**Computed lattice parameter c, band gap, volume per atom and lattice parameter b for crystals of space group C222**

The lattice parameter c, band gap, volume per atom and lattice parameter b shown here for 9 crystals of space group C222 come from PW91 calculations run in GPAW 26.7.0.

| crystal | c (Å) | band gap (eV) | volume per atom (Å³) | b (Å) |
|---|---|---|---|---|
| Hf2TiSi6 | 6.7872 | 0.000 | 15.72 | 8.544 |
| TiNb2Si6 | 6.6131 | 0.000 | 14.63 | 8.320 |
| TiV2Si6 | 6.4426 | 0.000 | 13.34 | 8.018 |
| TiMo2Si6 | 6.5046 | 0.000 | 13.82 | 8.117 |
| TiTa2Si6 | 6.6071 | 0.000 | 14.59 | 8.314 |
| Si2SnO6 | 5.9153 | 3.255 | 16.62 | 9.621 |
| TiSi2O6 | 5.8686 | 4.114 | 16.10 | 9.502 |
| HfSi2O6 | 6.0404 | 4.980 | 17.44 | 9.930 |
| Si2CO6 | 5.2929 | 5.875 | 11.89 | 8.194 |

The volume per atom ranges from 11.89 Å³ for Si2CO6 up to 17.44 Å³ for HfSi2O6. Crystals with a larger lattice parameter b tend to have a larger volume per atom as well. Not every pair fits. The lattice parameter b of Si2CO6 is larger than that of TiV2Si6 (8.194 Å against 8.018 Å), and still the volume per atom of Si2CO6 is smaller (11.89 Å³ against 13.34 Å³). The series TiV2Si6 13.34 Å³, TiNb2Si6 14.63 Å³, TiTa2Si6 14.59 Å³ swaps one element for the next one down its group, and the volume per atom goes up at some steps and down at others.